Calculated with B3LYP in VASP, the band gaps of 9 crystals that contain selenium are collected in the table below. All calculations start from structures previously relaxed with PBE+D3(BJ). Unlike the other columns, the mean atomic mass comes from the formula rather than from the calculations.

```
crystal              mean atomic mass (u)  band gap (eV)
Bi2TeSe2 (R-3m)                    140.70          1.348
Bi2Se3 (R-3m)                      130.97          0.950
HfSnSe3S (P3m1)                     94.36          1.376
Hf4Se3S5 (Cm)                       92.60          1.646
ZrHf2SiSe8 (Amm2)                   92.34          0.885
AlGa2In9Se12 (P31m)                 89.48          1.585
Al2GaIn9Se12 (P31m)                 87.70          1.721
Mo2Se3S (P3m1)                      76.81          1.640
SeS11 (C2)                          35.97          3.030
```

In general, a higher mean atomic mass goes with a smaller band gap in this table. The tendency does not hold for Bi2TeSe2 and ZrHf2SiSe8. Of the two, Bi2TeSe2 has the higher mean atomic mass (140.70 u against 92.34 u), while its band gap is larger: 1.348 eV against 0.885 eV.

Some of these crystals exist only on paper, and calculations like these do not tell whether all of them can be made.